For 15 films with (100) faces, the electron affinity and minimum direct gap given below were calculated with PBEsol using VASP 6.6.1. Structures had previously been relaxed with PBE.

| crystal | crystal structure | film | electron affinity (eV) | minimum direct gap (eV) |
|---|---|---|---|---|
| Na3HF2(100) | C2/m | 15.1 Å | 0.9 | 3.686 |
| RbCuTe(100) | P4/nmm | 7.1 Å | 2.2 | 0.936 |
| CdSn2O3(100) | C2/m | 13.7 Å | 3.0 | 1.245 |
| BaSn2PbO6(100) | I-42m | 5.8 Å | 3.1 | 2.017 |
| Si3Ge2Sn(100) | Imm2 | 4.1 Å, H-capped | 3.4 | 1.463 |
| ZrO2(100) | Pca2_1 | 10.6 Å | 3.4 | 3.711 |
| Zn3Te2S(100) | I-4m2 | 4.2 Å | 3.5 | 1.753 |
| ZrTiO4(100) | Pmn2_1 | 7.9 Å | 3.7 | 3.726 |
| HfO2(100) | P4_2/mnm | 9.7 Å | 3.7 | 4.068 |
| AlGaO3(100) | C2/m | 17.9 Å | 4.1 | 3.072 |
| In3SbP2(100) | I-4m2 | 8.8 Å | 4.1 | 0.594 |
| Si5Ge2C(100) | I-4 | 10.5 Å | 4.5 | 0.421 |
| Al3B2P5(100) | Imm2 | 7.2 Å | 4.6 | 1.020 |
| SiO2(100) | Pna2_1 | 10.3 Å | 4.7 | 2.262 |
| BaZrS3(100) | Pnma | 10.8 Å | 4.8 | 0.954 |

Among these crystals the minimum direct gap is largest for HfO2(100) (4.068 eV) and smallest for Si5Ge2C(100) (0.421 eV). No consistent connection between minimum direct gap and electron affinity appears in the table. The minimum direct gap averages 2.872 eV among the 7 crystals that contain oxygen and 1.353 eV among the rest.